Values of change in volume per atom and substitution energy for 8 gallium-doped crystals that contain silicon follow. They were calculated with HSE06 in the unnamed plane-wave code.

```
crystal	crystal structure	defect	change in volume (%)	substitution energy (eV)
YSi2	I4_1/amd	Ga-doped, cell of 54 atoms	0.198	-0.426
Hf5Si3	P6_3/mcm	Ga-doped, cell of 32 atoms	0.490	0.675
In2Si2O7	Fd-3m	Ga-doped, cell of 44 atoms	2.162	5.311
Pd2Si	P-62m	Ga-doped, cell of 27 atoms	0.657	-0.017
Pt2Si3	P6_3/mmc	Ga-doped, cell of 40 atoms	0.359	-0.646
Ti10Si3Ge3	P-62m	Ga-doped, cell of 32 atoms	0.582	0.924
Nb5Si3	P6_3/mcm	Ga-doped, cell of 32 atoms	0.544	0.715
HfSi2	Cmcm	Ga-doped, cell of 30 atoms	0.432	-0.109
```

The change in volume per atom is largest for Ga-doped In2Si2O7 (2.162 %) and smallest for Ga-doped YSi2 (0.198 %). Where the substitution energy is higher, the change in volume per atom is mostly larger as well. The trend does not hold for Ga-doped Nb5Si3 and Ga-doped Pd2Si. Ga-doped Nb5Si3 has the higher substitution energy, 0.715 eV against −0.017 eV, but its change in volume per atom is smaller, 0.544 % against 0.657 %. All defects are neutral. Their energies are for atoms exchanged with the pure elements.